Values of substitution energy and change in volume per atom for 13 antimony-doped crystals are given below. They were computed with the unnamed plane-wave code using rVV10.

| crystal | crystal structure | defect | substitution energy (eV) | change in volume (%) |
|---|---|---|---|---|
| NbMoTe2Se2 | P-6m2 | Sb-doped, cell of 24 atoms | 2.998 | 3.690 |
| TiTe2 | CdI2 type | Sb-doped, cell of 27 atoms | 2.336 | 3.343 |
| WMoS4 | P-6m2 | Sb-doped, cell of 24 atoms | 2.810 | 3.171 |
| Bi2S2O | Cmme | Sb-doped, cell of 30 atoms | 2.209 | 2.776 |
| WMoTe2S2 | Cm | Sb-doped, cell of 36 atoms | 4.164 | 2.642 |
| W3MoTe4Se4 | Pm | Sb-doped, cell of 24 atoms | 2.048 | 2.638 |
| CuSnO2 | P4mm | Sb-doped, cell of 32 atoms | -1.958 | 2.380 |
| SiBi4Te7 | P-3m1 | Sb-doped, cell of 48 atoms | 0.234 | -0.044 |
| Ti2Te2C | I4/mmm | Sb-doped, cell of 25 atoms | 0.804 | -0.189 |
| MoTeSe | P-6m2 | Sb-doped, cell of 24 atoms | 0.985 | -0.228 |
| HgCN2 | P2_1/c | Sb-doped, cell of 32 atoms | 0.135 | -0.256 |
| Bi2Te2S | R-3m | Sb-doped, cell of 35 atoms | 0.291 | -0.540 |
| GeBiTe3 | P-31m | Sb-doped, cell of 30 atoms | 0.323 | -0.793 |

Of all entries, Sb-doped NbMoTe2Se2 has the largest change in volume per atom, at 3.690 %, and Sb-doped GeBiTe3 the smallest, at -0.793 %. Crystals with a higher substitution energy tend to have a larger change in volume per atom. One exception: substitution energy is 0.323 eV for Sb-doped GeBiTe3 and -1.958 eV for Sb-doped CuSnO2, while change in volume per atom is -0.793 % for Sb-doped GeBiTe3 and 2.380 % for Sb-doped CuSnO2, so the change in volume per atom of Sb-doped GeBiTe3 is smaller despite its higher substitution energy. Likewise, Sb-doped WMoTe2S2 (substitution energy 4.164 eV, change in volume per atom 2.642 %) and Sb-doped TiTe2 (substitution energy 2.336 eV, change in volume per atom 3.343 %) do not follow the tendency: Sb-doped WMoTe2S2 has the higher substitution energy, but its change in volume per atom is smaller.

Defect energies are for neutral defects, with atoms exchanged with the pure elements.